**Calculated change in volume per atom and distance to the site's neighbours of point defects in crystals that contain indium**

Calculations with r2SCAN+rVV10 in the unnamed plane-wave code gave the change in volume per atom and distance to the site's neighbours of 7 point defects in crystals that contain indium, which are collected in the table below.

| crystal | crystal structure | defect | change in volume (%) | mean distance to neighbours (Å) |
|---|---|---|---|---|
| Sc4InN3 | P6_3/mmc | Zr-doped, cell of 48 atoms | 0.1 | 2.1785 |
| GaIn3AsN3 | Cm | C-doped, +1% biaxial strain in the (11-20) plane, cell of 32 atoms | 0.1 | 2.1486 |
| InCuO2 | P6_3/mmc | 25% Sn, −3.6% biaxial strain in the (0001) plane | 1.1 | 2.1938 |
| InS | Pnnm | Hg-doped, cell of 32 atoms | −2.9 | 2.6980 |
| InSe | P6_3/mmc | Cd-doped, cell of 32 atoms | −0.7 | 2.6687 |
| In2Te3 | R-3m | Re-doped, cell of 35 atoms | 0.7 | 2.6993 |
| Ga5InN6 | P3m1 | Pb-doped, cell of 36 atoms | 3.2 | 2.2711 |

Within this table, the change in volume per atom showed no consistent dependence on the distance to the site's neighbours. The change in volume per atom ranged from −2.9 % for Hg-doped InS to 3.2 % for Pb-doped Ga5InN6. Splitting the table gave a mean change in volume per atom of 1.1 % for the 3 crystals that contain nitrogen and of −0.4 % for the others.